**Results for films with (001) faces: density of states near the Fermi level and work function**

Here we have 10 films with (001) faces. Their density of states near the Fermi level and work function were computed with PBE, using CP2K 2026.2. The crystal structures had been relaxed beforehand, using PBEsol.

| crystal | crystal structure | film | DOS within 0.2 eV of the Fermi level (states/eV per atom) | work function (eV) |
|---|---|---|---|---|
| CoB(001) | Pnma | 5.8 Å | 0.851 | 5.025 |
| VO2(001) | P4_2/mnm | 5.6 Å | 0.449 | 4.941 |
| Pd4Se(001) | P-42_1c | 5.6 Å | 0.831 | 4.754 |
| NbSi2(001) | I4/mmm | 4.1 Å | 0.701 | 4.539 |
| Ni3Sn4(001) | C2/m | 5.0 Å | 0.714 | 4.447 |
| AuSn4(001) | Ccce | 9.8 Å | 0.437 | 4.378 |
| Ag(001) | fcc | 6.1 Å | 0.339 | 4.364 |
| Ta4N5(001) | I4/m | 8.5 Å | 0.359 | 3.076 |
| LaTe(001) | rock salt | 16.0 Å | 0.532 | 2.957 |
| HfN(001) | rock salt | 11.2 Å | 0.312 | 2.166 |

If you compare crystals two at a time, the one with the larger work function mostly also has the higher density of states near the Fermi level. The tendency does not hold for VO2(001) and Ni3Sn4(001). The work function is 4.941 eV for VO2(001) and 4.447 eV for Ni3Sn4(001), while the density of states near the Fermi level is 0.449 states/eV per atom and 0.714 states/eV per atom respectively, so the density of states near the Fermi level of VO2(001) is lower. The work function runs from 2.166 eV for HfN(001) up to 5.025 eV for CoB(001).